**Calculated values of ionisation energy and minimum direct gap across sheets that contain tin**

The table below lists the calculated ionisation energy and minimum direct gap of 7 sheets that contain tin. All values were obtained with HSE06@PBE in GPAW 26.7.0. Before these calculations, the structures had been relaxed with LDA.

| crystal | ionisation energy (eV) | minimum direct gap (eV) |
|---|---|---|
| SnTe | 3.9 | 0.8 |
| SnSb2Te4 | 4.7 | 0.9 |
| Zr2PtSnSe8 | 5.8 | 0.9 |
| SnSe | 4.1 | 1.0 |
| SnBi2Te4 | 5.0 | 1.1 |
| SnSeS | 6.6 | 1.7 |
| SnS2 | 7.3 | 2.8 |

Of all the entries, SnS2 reaches the highest ionisation energy, 7.3 eV, whereas SnTe shows the lowest, 3.9 eV. In general, the ionisation energy is higher where the minimum direct gap is larger, although the trend is not strict. Compare SnSe with Zr2PtSnSe8. The minimum direct gap is larger for SnSe (1.0 eV against 0.9 eV), but the ionisation energy of SnSe is lower (4.1 eV against 5.8 eV). The mean ionisation energy is 4.5 eV among the 3 crystals that contain tellurium and 5.9 eV among the rest.